Crystals of space group Cm that contain sulfur: band gap and formation energy

For 10 crystals of space group Cm that contain sulfur, the table gives band gap and formation energy. Everything in it was computed with r2SCAN+rVV10 in VASP 6.6.1. The mean atomic mass isn't a calculated result. It follows directly from the formula. Keep in mind that calculations like these don't tell you whether all of these crystals can actually be made. Some of them exist only on paper.

```
crystal,band gap (eV),formation energy (eV/atom),mean atomic mass (u)
Al3PSeS2,2.0,-0.7278,36
Al3AsSeS2,0.0,-0.4251,43
Al3SbSeS2,0.0,-0.3819,49
HfTiSe2S2,0.3,-1.5650,75
Mo4Te3S5,0.7,-0.7520,77
Sb3AsSeS2,0.0,-0.0631,83
Nb4Te5S3,0.0,-0.8098,92
Bi3SbSe4S2,0.5,-0.4128,113
Tl3AsSeS2,1.1,-0.4089,119
Ta4Te5S3,0.0,-0.7141,121
```

There's no clear trend linking the formation energy to the band gap among these crystals.